### Results for platinum-doped crystals: distance to the site's neighbours and maximum gap near the Fermi level

For 14 platinum-doped crystals, the distance to the site's neighbours and maximum gap near the Fermi level were calculated with PBEsol, using the unnamed code, and are collected in the table below.

```
crystal   crystal structure                      defect  mean distance to neighbours (Å)  max. gap near the Fermi level (eV)
SiO2               P4_2/mnm  Pt-doped, cell of 48 atoms                             1.94                                2.97
LiNb3O8                Cmcm  Pt-doped, cell of 48 atoms                             1.96                                1.48
SrTiO3               I4/mcm  Pt-doped, cell of 40 atoms                             1.98                                1.75
PbTiO3                 P4mm  Pt-doped, cell of 30 atoms                             1.99                                2.03
Si3N4                P6_3/m  Pt-doped, cell of 42 atoms                             2.00                                1.79
Ge3N4                P6_3/m  Pt-doped, cell of 28 atoms                             2.01                                0.44
InGaZnO4                R3m  Pt-doped, cell of 28 atoms                             2.03                                1.10
CuPN2                 I-42d  Pt-doped, cell of 32 atoms                             2.16                                1.02
CdSiP2                I-42d  Pt-doped, cell of 40 atoms                             2.34                                0.45
ZnS             zinc blende  Pt-doped, cell of 32 atoms                             2.36                                1.05
ZnSe               wurtzite  Pt-doped, cell of 36 atoms                             2.47                                0.39
TiNiSi         half-Heusler  Pt-doped, cell of 24 atoms                             2.48                                0.58
MgSe            zinc blende  Pt-doped, cell of 54 atoms                             2.51                                1.06
ScNiSb         half-Heusler  Pt-doped, cell of 48 atoms                             2.69                                0.20
```

- Crystals with a larger maximum gap near the Fermi level tend to have a smaller distance to the site's neighbours, though not without exception.
- Compare Pt-doped MgSe with Pt-doped Ge3N4: the maximum gap near the Fermi level is larger for Pt-doped MgSe (1.06 eV) than for Pt-doped Ge3N4 (0.44 eV), while the distance to the site's neighbours of Pt-doped MgSe (2.51 Å) is larger than that of Pt-doped Ge3N4 (2.01 Å). This is an exception to the tendency.
- The largest distance to the site's neighbours belongs to Pt-doped ScNiSb, at 2.69 Å. The smallest distance to the site's neighbours belongs to Pt-doped SiO2, at 1.94 Å.